Comparing minimum direct gap, density and lattice parameter a among crystals of space group Fd-3m

Below, 8 crystals of space group Fd-3m are compared by their minimum direct gap, density and lattice parameter a, each calculated with LAK as implemented in VASP.

| crystal | minimum direct gap (eV) | density (g/cm³) | a (Å) |
|---|---|---|---|
| PbS2 | 0.610 | 5.485 | 10.954 |
| TaTlO3 | 1.541 | 9.223 | 10.767 |
| Sn2Bi2O7 | 3.662 | 8.319 | 10.701 |
| Ti2Bi2O7 | 3.223 | 7.347 | 10.420 |
| LiTaO3 | 3.489 | 5.578 | 10.396 |
| Sn3N4 | 1.143 | 7.299 | 9.086 |
| TiO2 | 3.861 | 1.782 | 8.412 |
| RbAlO2 | 4.283 | 3.697 | 8.036 |

The largest minimum direct gap in the table belongs to RbAlO2 (4.283 eV), and the smallest to PbS2 (0.610 eV). There is a general trend for the lattice parameter a to be smaller where the minimum direct gap is larger. Not every crystal follows this pattern. Compare Sn2Bi2O7 and Sn3N4, whose minimum direct gap values are 3.662 eV and 1.143 eV, respectively. Although the minimum direct gap of Sn2Bi2O7 is larger, its lattice parameter a (10.701 Å) is larger than that of Sn3N4 (9.086 Å).